Computed net spin moments per atom, crystals that contain chromium

I ran PBE+U calculations in VASP for 14 crystals that contain chromium and collected their net spin moments per atom in the table below. Mean atomic mass is taken from the formula and is not an output of the runs.

```
crystal	mean atomic mass (u)	net moment per atom (μB)
Mn2Cr2Bi2O9 (Pbam)	52	0.93
Cr2BeO4 (Pnma)	25	0.86
MnCr2Cu3O6 (C2/m)	37	0.83
GdCr10Ga3C (Fmm2)	60	0.47
Cr2Cd3Si4O14 (C2)	34	0.26
BaCrSiO5 (C2/c)	37	0.25
CrS2O6 (P2_1/c)	24	0.22
Zn2Cr3SbO8 (C2/m)	38	0.21
Sr4CrO6 (C2/c)	45	0.18
La2VCrO6 (P2_1/c)	48	0.10
K2Cr2Ga2O7 (P-3m1)	33	0.00
Sr2CrWO6 (Fmmm)	51	0.00
Cr2Ag4O5 (Fddd)	56	0.00
Ba3Cr2WO9 (P6_3/mmc)	56	0.00
```

The mean atomic mass and the net spin moment per atom do not appear to be related in any clear way here. Similar mean atomic mass does not mean similar net spin moment per atom here: Mn2Cr2Bi2O9 (52 u, 0.93 μB) and Sr2CrWO6 (51 u, 0.00 μB).